## Crystals of space group P4/mmm that contain cobalt: calculated density of states near the Fermi level and Fermi velocity

The table lists the density of states near the Fermi level and Fermi velocity of 19 crystals of space group P4/mmm that contain cobalt. All values were calculated with r2SCAN in VASP 6.6.1. All calculations start from structures that had been relaxed with PBE.

| crystal | DOS within 0.2 eV of the Fermi level (states/eV per atom) | mean Fermi velocity (×10⁵ m/s) |
|---|---|---|
| Al2CoRh | 0.26 | 5.0 |
| Al2CoPt | 0.28 | 7.9 |
| Mn2CoPd | 0.34 | 5.5 |
| Al2CoNi | 0.35 | 6.5 |
| Fe3Co | 0.36 | 5.6 |
| LiCoO2 | 0.37 | 3.9 |
| Co2SiGe | 0.38 | 4.7 |
| CoCu3 | 0.38 | 5.9 |
| CoRuSi2 | 0.41 | 4.1 |
| AlCo2Mo | 0.41 | 4.5 |
| Mn2CoNi | 0.41 | 3.3 |
| Zn2CoMo | 0.42 | 5.2 |
| TaAlCo2 | 0.66 | 4.0 |
| NbAlCo2 | 0.67 | 4.2 |
| CoMoSi2 | 0.71 | 3.7 |
| FeCo3 | 0.71 | 3.9 |
| CoMo3 | 0.73 | 4.6 |
| TiTaCo2 | 0.76 | 2.8 |
| Mn3Co | 1.07 | 2.8 |

Across the table, the density of states near the Fermi level is highest for Mn3Co and lowest for Al2CoRh. The two values are 1.07 states/eV per atom and 0.26 states/eV per atom. In most cases, a higher Fermi velocity goes with a lower density of states near the Fermi level. One exception concerns CoMo3 and Mn2CoNi. Of the two, CoMo3 has the higher Fermi velocity, at 4.6 ×10⁵ m/s compared with 3.3 ×10⁵ m/s. Its density of states near the Fermi level of 0.73 states/eV per atom is nevertheless higher than the 0.41 states/eV per atom found for Mn2CoNi. The tendency also fails for Zn2CoMo and LiCoO2. Of the two, Zn2CoMo has the higher Fermi velocity, at 5.2 ×10⁵ m/s, while LiCoO2 has 3.9 ×10⁵ m/s. The density of states near the Fermi level of Zn2CoMo, at 0.42 states/eV per atom, is higher than that of LiCoO2, at 0.37 states/eV per atom.